Defect formation energy and density of states near the Fermi level of point defects in crystals that contain platinum

This data set contains 11 point defects in crystals that contain platinum. For each, Quantum ESPRESSO with PBEsol provides the calculated defect formation energy and density of states near the Fermi level.

| crystal | crystal structure | defect | defect formation energy (eV) | DOS within 0.4 eV of the Fermi level (states/eV per atom) |
|---|---|---|---|---|
| CaScPt4 | F-43m | Sc-on-Pt antisite, cell of 24 atoms | -0.3 | 0.62 |
| Pt6WMo2 | C2/m | W-on-Mo antisite, cell of 27 atoms | 0.1 | 0.54 |
| Al8Cu3Pt | C222 | Al-on-Cu antisite (site 2 of 3), cell of 36 atoms | 0.8 | 0.36 |
| CuPt2W | P4/mmm | Cu-on-Pt antisite, cell of 32 atoms | 0.9 | 0.47 |
| Pt4SiGe3 | Pm | Pt vacancy (site 1 of 4), cell of 31 atoms | 1.2 | 0.27 |
| CdPt3 | Cu3Au type | Cd vacancy, cell of 31 atoms | 1.3 | 0.82 |
| PtTeSe | P2_1/m | Se-on-Pt antisite, cell of 24 atoms | 1.3 | 0.35 |
| Pt4Si3Ge | Pmc2_1 | N interstitial, cell of 33 atoms | 1.7 | 0.24 |
| Pt2Si | I4/mmm | Pt vacancy, cell of 23 atoms | 2.0 | 0.31 |
| Pt2MoSi3 | Pmc2_1 | Mo vacancy, cell of 23 atoms | 2.5 | 0.24 |
| AlPt | CsCl type | Al-on-Pt antisite, cell of 32 atoms | 3.5 | 0.31 |

The Sc-on-Pt antisite in CaScPt4 shows the lowest defect formation energy (-0.3 eV), while the Al-on-Pt antisite in AlPt shows the highest (3.5 eV). As a rule, though not without exceptions, the density of states near the Fermi level is lower where the defect formation energy is higher. Compare the Cd vacancy in CdPt3 with the Al-on-Cu antisite in Al8Cu3Pt: the Cd vacancy in CdPt3 has a higher defect formation energy (1.3 eV against 0.8 eV), and still its density of states near the Fermi level is higher (0.82 states/eV per atom against 0.36 states/eV per atom).